## Effective electron mass, volume per atom, density and band gap for crystals of four elements

The table below covers 11 crystals of four elements. For each one it gives the effective electron mass, volume per atom, density and band gap as I computed them with r2SCAN in the unnamed code.

```
crystal	structure	electron mass (mₑ)	volume per atom (Å³)	density (g/cm³)	band gap (eV)
Sr2HfTiO6	Amm2	2.69	13.13	6.3	3.1
LuScSi2O7	C2	2.17	11.97	4.9	5.3
Ba3Nb2MnO9	P-3m1	0.66	14.02	6.3	1.1
CsLaHf2O6	Amm2	0.65	14.37	8.4	3.9
Ba2SrTi3O9	P-3m1	0.63	12.48	5.8	2.2
NbPb2BiO6	Amm2	0.59	16.99	7.9	2.0
SrCaHf2O6	Cmmm	0.53	13.35	7.2	4.3
K2InBO4	F-43m	0.41	15.87	3.5	2.7
YMg2TaO6	P4/mmm	0.31	13.87	5.0	1.1
K4CdAsP	R3m	0.27	37.26	2.4	1.1
Zn4BeTe2Se3	Imm2	0.15	23.81	5.3	1.8
```

I see a tendency for a larger effective electron mass to come with a smaller volume per atom, with a few entries that don't follow it. It doesn't hold for every pair. For CsLaHf2O6 I get an effective electron mass of 0.65 mₑ and a volume per atom of 14.37 Å³, for SrCaHf2O6 an effective electron mass of 0.53 mₑ and a volume per atom of 13.35 Å³, so CsLaHf2O6 has the larger effective electron mass but its volume per atom is larger. Of all the entries, K4CdAsP comes out with the largest volume per atom (37.26 Å³), while the smallest volume per atom belongs to LuScSi2O7 (11.97 Å³).